This section turns to 11 films with (100) faces, whose mean nearest-neighbour distance and density of states near the Fermi level were computed with r2SCAN as implemented in VASP 6.6.1 and are listed in the table that follows.

| crystal | crystal structure | film | mean nearest-neighbour distance (Å) | DOS within 0.2 eV of the Fermi level (states/eV per atom) |
|---|---|---|---|---|
| LaPd2Ge2(100) | I4/mmm | 4.3 Å | 2.5591 | 0.684 |
| WMoN(100) | I-4m2 | 4.2 Å | 2.0960 | 0.797 |
| InAg(100) | C2/m | 11.9 Å | 2.9325 | 0.316 |
| NbAl3(100) | I4/mmm | 9.6 Å | 2.6905 | 0.410 |
| ZnAl4Ni(100) | I422 | 6.0 Å | 2.3889 | 0.388 |
| ZrHf3Ti2N6(100) | C2/m | 14.1 Å | 2.1505 | 0.406 |
| HfNbO4(100) | P-42_1m | 7.2 Å | 1.9406 | 0.300 |
| NbO2(100) | C2/m | 6.1 Å | 1.9076 | 0.521 |
| TiMoSi2(100) | Pmn2_1 | 5.9 Å | 2.4442 | 0.694 |
| Ti3Al2Ga(100) | C2/m | 12.6 Å | 2.7674 | 0.981 |
| Cu5Pt(100) | C2/m | 5.2 Å | 2.4931 | 0.399 |

The density of states near the Fermi level offers little guidance as to the mean nearest-neighbour distance here, since the two show no clear connection across the table. NbAl3(100) and ZrHf3Ti2N6(100) have nearly the same density of states near the Fermi level, 0.410 states/eV per atom and 0.406 states/eV per atom, yet their values of mean nearest-neighbour distance differ clearly, at 2.6905 Å and 2.1505 Å.